The table lists basal-plane thermal expansion coefficient at 300 K and mean nearest-neighbour distance for 14 crystals of the WC type, calculated with PET-OMAD-S in UPET 0.3.1.

| crystal | basal-plane thermal expansion coefficient at 300 K (×10⁻⁶/K) | mean nearest-neighbour distance (Å) |
|---|---|---|
| WP | 3 | 2.4460 |
| NbN | 6 | 2.2172 |
| CdPt | 11 | 2.8201 |
| NbC | 5 | 2.2571 |
| TaC | 6 | 2.2564 |
| CuRu | 6 | 2.6030 |
| VN | 5 | 2.0405 |
| TaN | 6 | 2.2161 |
| LiPd | 16 | 2.6065 |
| LiMg | 24 | 3.0742 |
| WC | 4 | 2.1927 |
| CuIr | 8 | 2.6205 |
| CuPt | 13 | 2.6432 |
| TiSe | 12 | 2.5686 |

The mean nearest-neighbour distance ranges from 2.0405 Å for VN to 3.0742 Å for LiMg. The mean nearest-neighbour distance and the basal-plane thermal expansion coefficient at 300 K tend to increase together across the table.

Compare WP with TaN: mean nearest-neighbour distance 2.4460 Å and 2.2161 Å, basal-plane thermal expansion coefficient at 300 K 3 ×10⁻⁶/K and 6 ×10⁻⁶/K. Here the larger mean nearest-neighbour distance comes with the smaller basal-plane thermal expansion coefficient at 300 K. The same holds for CdPt and LiPd. With 2.8201 Å, CdPt has a larger mean nearest-neighbour distance than LiPd at 2.6065 Å, but its basal-plane thermal expansion coefficient at 300 K of 11 ×10⁻⁶/K is smaller than the value of 16 ×10⁻⁶/K found for LiPd.